This table gives calculated values of the Young's modulus, volume per atom, lattice parameter c and band gap for 7 crystals of space group Cm that contain sulfur. The calculations used rev-vdW-DF2 as implemented in VASP 6.6.1.

| crystal | Young's modulus (GPa) | volume per atom (Å³) | c (Å) | band gap (eV) |
|---|---|---|---|---|
| W3SeS5 | 97.5 | 18.45 | 6.5318 | 0.93 |
| W3Se5S | 87.4 | 20.24 | 6.7747 | 0.92 |
| GaInS2 | 53.2 | 22.19 | 4.5699 | 1.34 |
| In2SeS | 44.1 | 25.29 | 4.5233 | 0.78 |
| GaIn3S4 | 41.9 | 25.45 | 6.6387 | 0.67 |
| Ga2SeS | 41.8 | 23.16 | 5.0952 | 0.89 |
| Al2SeS | 36.1 | 23.76 | 5.2611 | 1.55 |

The Young's modulus ranges from 36.1 GPa for Al2SeS to 97.5 GPa for W3SeS5. There is a tendency for the volume per atom to be smaller where the Young's modulus is higher. In2SeS and Ga2SeS go against this tendency. The Young's modulus of In2SeS is higher (44.1 GPa against 41.8 GPa), while its volume per atom is larger: 25.29 Å³ against 23.16 Å³. The 3 crystals that contain gallium have a mean Young's modulus of 45.6 GPa, compared with 66.3 GPa for the others. The series Al2SeS 36.1 GPa, Ga2SeS 41.8 GPa, In2SeS 44.1 GPa differs only in one element, taken from successive rows of the same group. The Young's modulus rises with each step.